## Density, volume per atom and band gap of crystals that contain cadmium

The density, volume per atom and band gap below were calculated for 15 crystals that contain cadmium with r2SCAN, using the unnamed code.

| crystal | density (g/cm³) | volume per atom (Å³) | band gap (eV) |
|---|---|---|---|
| ZnCdHg4Se6 (Cm) | 7.14 | 28.162 | 0.0 |
| MgZnCd2O4 (Pmmm) | 6.79 | 11.564 | 0.6 |
| CdCu2SnO4 (P312) | 6.33 | 13.840 | 0.0 |
| Cd3SnTe2S2 (P4/mmm) | 6.32 | 25.477 | 0.0 |
| ZrCdO3 (R-3) | 6.29 | 13.282 | 3.8 |
| Cd3As2 (Pn-3m) | 6.23 | 25.976 | 0.0 |
| ZnCd8Hg3Se10S2 (P1) | 6.01 | 27.864 | 0.7 |
| Cd3Hg2SeS4 (I-4m2) | 5.97 | 26.307 | 0.5 |
| CdCu2SiTe3Se (Cm) | 5.71 | 26.532 | 0.7 |
| Zn3CdSe4 (P3m1) | 5.36 | 24.194 | 1.4 |
| Mg2Cd2HgTe5 (C2) | 5.32 | 34.687 | 1.5 |
| CdGeSbP (R3m) | 5.13 | 27.357 | 0.0 |
| Zr2CdPbS6 (Pmm2) | 4.31 | 26.725 | 1.2 |
| Cr2CdS4 (spinel) | 4.21 | 19.423 | 1.3 |
| MgCd3S4 (I-42m) | 4.12 | 24.663 | 2.1 |

The volume per atom ranges from 11.564 Å³ for MgZnCd2O4 to 34.687 Å³ for Mg2Cd2HgTe5. No clear trend connects volume per atom with density in this table. Density is the mean atomic mass divided by the volume per atom. With mass in u and volume in Å³, multiplying by 1.6605 gives g/cm³. Cd3Hg2SeS4 (26.307 Å³) and Zr2CdPbS6 (26.725 Å³) hardly differ in volume per atom, but their density is 5.97 g/cm³ and 4.31 g/cm³.

Calculations of this kind do not show whether all of these crystals can be made, and some exist only on paper.